## Calculated volume per atom and density for crystals that contain oxygen

I ran PBE calculations in VASP 6.6.1 for 11 crystals that contain oxygen, and the table gives their volume per atom and density. Unlike the other columns, the mean atomic mass follows from the formula alone and needs no calculation.

\begin{tabular}{lrrrr}
\hline
crystal & structure & volume per atom (Å³) & mean atomic mass (u) & density (g/cm³) \\
\hline
IrO2 & P4\_2/mnm & 11.2 & 74.74 & 11.1 \\
Ag2BiO2 & Immm & 17.8 & 91.34 & 8.5 \\
Sb2Te4O & P6/mmm & 51.8 & 109.99 & 3.5 \\
InSbO & P-6m2 & 23.2 & 84.19 & 6.0 \\
HfSi3O2 & Cmcm & 14.4 & 49.12 & 5.7 \\
BiAs2O2 & I4/mmm & 19.7 & 78.16 & 6.6 \\
Zr3SnO8 & P1 & 12.1 & 43.36 & 5.9 \\
Mg3Zn2O5 & Immm & 9.8 & 28.37 & 4.8 \\
SiO2 & Fddd & 13.7 & 20.03 & 2.4 \\
LiO2 & fluorite & 8.3 & 12.98 & 2.6 \\
Sc2HfO3 & P-3m1 & 11.4 & 52.73 & 7.7 \\
\hline
\end{tabular}

The largest volume per atom in the table belongs to Sb2Te4O (51.8 Å³), the smallest to LiO2 (8.3 Å³). The mean atomic mass and the volume per atom tend to move together in this set: crystals with a higher mean atomic mass usually have a larger volume per atom. An exception to this is IrO2. Its mean atomic mass (74.74 u) is higher than that of SiO2 (20.03 u), yet its volume per atom (11.2 Å³) is smaller than the 13.7 Å³ of SiO2.